Table of density of states near the Fermi level and Fermi velocity for crystals that contain platinum

Using Quantum ESPRESSO and LDA, we obtained the density of states near the Fermi level and Fermi velocity of 10 crystals that contain platinum, listed in the table that follows. We used structures that had previously been relaxed with PBEsol. The mean atomic mass listed alongside is simply derived from each formula.

```
crystal  structure  DOS within 0.2 eV of the Fermi level (states/eV per atom)  mean Fermi velocity (×10⁵ m/s)  mean atomic mass (u)
AuPt        P4/mmm                                                       0.81                            4.96                   196
PtRhIr2     I4/mmm                                                       1.26                            4.51                   171
CuPt2Pb    Heusler                                                       0.56                            6.73                   165
YTaPt2        Amm2                                                       0.60                            3.49                   165
CoPt       WC type                                                       0.98                            3.73                   127
Pt2SiGe     P4/mmm                                                       0.48                            6.78                   123
Cu2Pt       I4/mmm                                                       0.37                            7.99                   107
Cu2PtRh     I4/mmm                                                       1.51                            2.57                   106
AlCo2Pt     I4/mmm                                                       1.09                            2.48                    85
Al3Pt         R-3m                                                       0.30                            7.01                    69
```

Broadly, where the density of states near the Fermi level is higher, the Fermi velocity is lower. Compare PtRhIr2 and YTaPt2. PtRhIr2 has the higher density of states near the Fermi level, 1.26 states/eV per atom against 0.60 states/eV per atom, yet the Fermi velocity of PtRhIr2, at 4.51 ×10⁵ m/s, is higher than the 3.49 ×10⁵ m/s of YTaPt2. At the top end of the density of states near the Fermi level values sits Cu2PtRh with 1.51 states/eV per atom. At the bottom end is Al3Pt with 0.30 states/eV per atom.